## Table: Young's modulus, mean nearest-neighbour distance and elastic constant C44 for crystals of space group F-43m

The table below lists the Young's modulus, mean nearest-neighbour distance and elastic constant C44 of 11 crystals of space group F-43m, which I calculated with SevenNet-l3i5 in SevenNet.

```
crystal     Young's modulus (GPa)  mean nearest-neighbour distance (Å)  C44 (GPa)
Ta4AlTe8                       64                                 2.72         24
CsLiCrO4                       25                                 1.96         16
LiAlFe4Se8                     43                                 2.42         17
CsLiWO4                        30                                 2.08         17
CsLiMoO4                       29                                 2.06         17
CaLiAlCu                       46                                 2.87         25
LiAlNi4Se8                     55                                 2.43         26
HfSiO4                         63                                 1.68         29
AlW4S8                         87                                 2.35         31
VCr4CuS8                       92                                 2.32         36
TiCo4Mo                       247                                 2.48        114
```

Broadly, I see Young's modulus and elastic constant C44 rising and falling together here, in the sense that a higher Young's modulus tends to come with a higher elastic constant C44. I would point to Ta4AlTe8 and LiAlNi4Se8 as a case that goes against this. Although Ta4AlTe8 has the higher Young's modulus (64 GPa, compared with 55 GPa), its elastic constant C44 (24 GPa) is lower than that of LiAlNi4Se8 (26 GPa). If we sort the table by Young's modulus, CsLiCrO4 comes at one end with 25 GPa and TiCo4Mo at the other with 247 GPa. I find a rise in Young's modulus at each step of CsLiCrO4 25 GPa, CsLiMoO4 29 GPa, CsLiWO4 30 GPa, where one element is replaced by the one below it in the group. The mean Young's modulus is 38 GPa for the 6 crystals that contain lithium and 111 GPa for all others.